With WC in FLEUR, the densities of states near the Fermi level were calculated for 6 crystals that contain tungsten. The results are listed in the table. A separate method, rev-vdW-DF2, was used earlier to relax the structures. No calculation gives the mean atomic mass. It is read from the formula.

\begin{tabular}{lrr}
\hline
crystal & mean atomic mass (u) & DOS within 0.2 eV of the Fermi level (states/eV per atom) \\
\hline
WMoP2I2 (P-6m2) & 99 & 0.6 \\
NbWTeS3 (P3m1) & 83 & 0.5 \\
TaWP2I2 (P-6m2) & 113 & 0.8 \\
ReWTeS3 (P3m1) & 99 & 0.4 \\
TiWSeS3 (P3m1) & 68 & 0.3 \\
TaWTeS3 (P3m1) & 98 & 0.4 \\
\hline
\end{tabular}

Of all entries, the density of states near the Fermi level of TaWP2I2 is highest (0.8 states/eV per atom). That of TiWSeS3 is lowest (0.3 states/eV per atom). On the whole, the density of states near the Fermi level is higher in crystals whose mean atomic mass is higher. The trend is not without exceptions. Against this tendency, the density of states near the Fermi level of ReWTeS3 (0.4 states/eV per atom) is lower than that of NbWTeS3 (0.5 states/eV per atom), although ReWTeS3 has a higher mean atomic mass (99 u against 83 u). These results do not establish that all of the crystals can be made. Some exist only on paper.